For 9 hydrogen interstitials, the maximum gap near the Fermi level and maximum shift of a host atom were computed at the r2SCAN+D3(BJ)-ATM level with the unnamed code. The results are collected in the table.

```
crystal   crystal structure                            defect  max. gap near the Fermi level (eV)  max. shift of a host atom (Å)
InHO2                Pmn2_1  H interstitial, cell of 33 atoms                                 2.5                          0.450
SiGe9                   I-4  H interstitial, cell of 41 atoms                                 0.4                          0.438
CdS             zinc blende  H interstitial, cell of 33 atoms                                 1.6                          0.371
In2O3                  R-3c  H interstitial, cell of 41 atoms                                 1.7                          0.284
CuIrGeS4               Imma  H interstitial, cell of 29 atoms                                 0.5                          0.200
W3MoS8                P-6m2  H interstitial, cell of 49 atoms                                 0.6                          0.087
WMoSe2S2               P3m1  H interstitial, cell of 37 atoms                                 0.3                          0.054
AlN                wurtzite  H interstitial, cell of 37 atoms                                 1.9                          0.036
CaF2               fluorite  H interstitial, cell of 25 atoms                                 4.0                          0.024
```

Among the crystals listed, the H interstitial in InHO2 has the largest maximum shift of a host atom, at 0.450 Å, and the H interstitial in CaF2 the smallest, at 0.024 Å. Within this set of crystals, the maximum gap near the Fermi level shows no evident dependence on the maximum shift of a host atom.